# Crystals of three elements: static permittivity and band gap

The following table collects static permittivity and band gap for 11 crystals of three elements. These are calculated values, obtained with r2SCAN+D3(BJ) using the unnamed plane-wave code.

| crystal | structure | static relative permittivity | band gap (eV) |
|---|---|---|---|
| MgHfO3 | R-3 | 13.6 | 5.6 |
| Si3SnO8 | Immm | 45.1 | 4.7 |
| KNbO3 | R-3 | 11.3 | 4.4 |
| LaAlO3 | R-3c | 25.9 | 4.4 |
| LaBr2Cl | Pm | 9.3 | 3.8 |
| Ba2SnO4 | I4/mmm | 16.8 | 3.5 |
| LuSbO4 | I4_1/a | 34.5 | 3.1 |
| ScVO4 | I4_1/a | 21.2 | 2.8 |
| KTaO3 | cubic perovskite | 529.0 | 2.6 |
| BaCu2O2 | I4_1/amd | 14.4 | 1.6 |
| B2AsP | Cm | 9.0 | 1.2 |

The static permittivity ranges from 9.0 for B2AsP to 529.0 for KTaO3. For these crystals the band gap does not follow the static permittivity in any clear way.